Here we look at 7 crystals of space group Pmna that contain oxygen. Their net spin moment per atom and band gap on the k-point mesh were calculated with r2SCAN, using VASP 6.6.1, and are collected in the table. Before these calculations, the structures were relaxed with a different method, PBE+U. Zero stands for any gap under 0.1 eV. The mean atomic mass is not a result of the calculations. It follows directly from the chemical formula.

```
crystal     mean atomic mass (u)  net moment per atom (μB)  gap on the k-point mesh (eV)
Cr5AgO8                     35.4                       1.1                           0.3
Cr2Ga3AgO8                  39.2                       0.4                           0.0
NaGa3Co2O8                  34.1                       0.0                           0.9
LiGa3Fe2O8                  32.6                       0.0                           1.1
NaMn5O8                     30.4                       1.4                           0.0
LiCo5O8                     30.7                       0.0                           0.2
LiGa3Co2O8                  33.0                       0.0                           1.2
```

Here the band gap on the k-point mesh and the net spin moment per atom tend to move in opposite directions. Not every pair follows this. Although Cr5AgO8 has a larger band gap on the k-point mesh than Cr2Ga3AgO8 (0.3 eV against 0.0 eV), its net spin moment per atom is larger (1.1 μB against 0.4 μB). The 4 crystals that contain gallium have a mean band gap on the k-point mesh of 0.8 eV. The others have a mean of 0.2 eV.